# Calculated lattice parameter a and minimum optical phonon frequency of crystals with the wurtzite structure

This page collects calculated lattice parameter a and minimum optical phonon frequency for 8 crystals with the wurtzite structure. The calculations were carried out in the unnamed code at the r2SCAN+D3(BJ) level.

| crystal | a (Å) | min. optical phonon at Γ (cm⁻¹) |
|---|---|---|
| GaSb | 4.30 | 41.2 |
| AlSb | 4.33 | 50.3 |
| AlAs | 3.99 | 75.3 |
| InN | 3.54 | 86.4 |
| AlP | 3.85 | 110.1 |
| GaN | 3.17 | 142.2 |
| BP | 3.18 | 223.4 |
| AlN | 3.10 | 249.6 |

In general, the minimum optical phonon frequency is lower where the lattice parameter a is larger. AlSb and GaSb go against this. Although the lattice parameter a of AlSb (4.33 Å) is larger than that of GaSb (4.30 Å), a higher minimum optical phonon frequency is obtained for AlSb: 50.3 cm⁻¹ against 41.2 cm⁻¹. Among the listed crystals, the lattice parameter a is largest for AlSb, at 4.33 Å, and smallest for AlN, at 3.10 Å. A mean lattice parameter a of 3.27 Å is found for the 3 crystals that contain nitrogen, compared with 3.93 Å for the rest. Down the group, the lattice parameter a is found to increase at each step (AlN 3.10 Å, GaN 3.17 Å, InN 3.54 Å).